Screening of nitrogen-doped crystals: distance to the site's neighbours, gap between filled and empty levels and change in volume per atom

For each of 13 nitrogen-doped crystals, the distance to the site's neighbours, gap between filled and empty levels and change in volume per atom given in the table were obtained from PBE calculations carried out with the unnamed code.

\begin{tabular}{lrrrrr}
\hline
crystal & crystal structure & defect & mean distance to neighbours (Å) & gap between filled and empty levels (eV) & change in volume (\%) \\
\hline
Ga5InP6 & Cm & N-doped, cell of 24 atoms & 2.141 & 0.050 & -4.054 \\
Zn2Cd2SeS3 & P3m1 & N-doped, cell of 32 atoms & 2.054 & 0.000 & -3.310 \\
Al2CS & R3m & N-doped, cell of 64 atoms & 2.003 & 0.000 & -0.810 \\
Cu2O & Pn-3m & N-doped, cell of 24 atoms & 1.816 & 0.000 & -0.534 \\
ZnCr2O4 & I4\_1/amd & N-doped, cell of 28 atoms & 1.945 & 0.120 & -0.348 \\
HfZnFe2O6 & R3 & N-doped, cell of 40 atoms & 2.034 & 0.432 & -0.241 \\
MnO2 & P4\_2nm & N-doped, cell of 36 atoms & 1.858 & 0.423 & 0.125 \\
MgO & I4/mmm & N-doped, +0.8\% biaxial strain in the (001) plane, cell of 54 atoms & 2.152 & 0.000 & 0.307 \\
Mg4ZnO5 & R-3m & N-doped, cell of 40 atoms & 2.137 & 0.000 & 0.362 \\
Li2PdO2 & Immm & N-doped, cell of 45 atoms & 2.057 & 0.550 & 0.480 \\
GaInO3 & R-3 & N-doped, cell of 40 atoms & 2.157 & 0.631 & 0.531 \\
ScAlIn2O6 & P-6m2 & N-doped, cell of 30 atoms & 1.988 & 1.367 & 0.544 \\
SrWO4 & I4\_1/a & N-doped, cell of 24 atoms & 1.859 & 0.509 & 0.690 \\
\hline
\end{tabular}

The mean gap between filled and empty levels is 0.683 eV for the 3 entries that contain indium and 0.203 eV for all other entries. Crystals with a larger change in volume per atom tend to have a larger gap between filled and empty levels as well, although the trend is not without exceptions. N-doped Mg4ZnO5 and N-doped ZnCr2O4 go against this tendency. N-doped Mg4ZnO5 has the larger change in volume per atom of the two (0.362 % against -0.348 %). Yet its gap between filled and empty levels is smaller: 0.000 eV against 0.120 eV.